## Films that contain hafnium: ionisation energy, electron affinity and minimum direct gap

For 7 films that contain hafnium, I ran HSE06 calculations in the unnamed code and collected the ionisation energy, electron affinity and minimum direct gap in the table below.

| crystal | crystal structure | film | ionisation energy (eV) | electron affinity (eV) | minimum direct gap (eV) |
|---|---|---|---|---|---|
| ScHfTaO6(100) | P4_2nm | 7.2 Å | 8.716 | 3.66 | 5.176 |
| HfGeO4(101) | I4_1/a | 13.2 Å | 7.251 | 2.11 | 5.217 |
| HfO2(110) | Pca2_1 | 7.2 Å | 6.729 | 1.50 | 5.331 |
| La2MgHfO6(11-20) | R-3 | 11.4 Å | 6.700 | 1.53 | 5.226 |
| Hf2CN4(10-11) | P-3m1 | 14.2 Å | 6.231 | 2.51 | 3.883 |
| HfCu2Se3(110) | C2/m | 3.7 Å | 6.222 | 4.11 | 2.140 |
| Ba2HfSe4(100) | I4/mmm | 12.8 Å | 4.875 | 3.47 | 1.656 |

The electron affinity and the minimum direct gap tend to move in opposite directions in this table. ScHfTaO6(100) and Hf2CN4(10-11) go against this: the electron affinity of ScHfTaO6(100) is larger (3.66 eV against 2.51 eV), yet its minimum direct gap is larger (5.176 eV against 3.883 eV). Averaged over the 4 entries that contain oxygen, the electron affinity is 2.20 eV. The remaining crystals average 3.36 eV. HfO2(110) sits at the low end with an electron affinity of 1.50 eV, and HfCu2Se3(110) at the high end with 4.11 eV.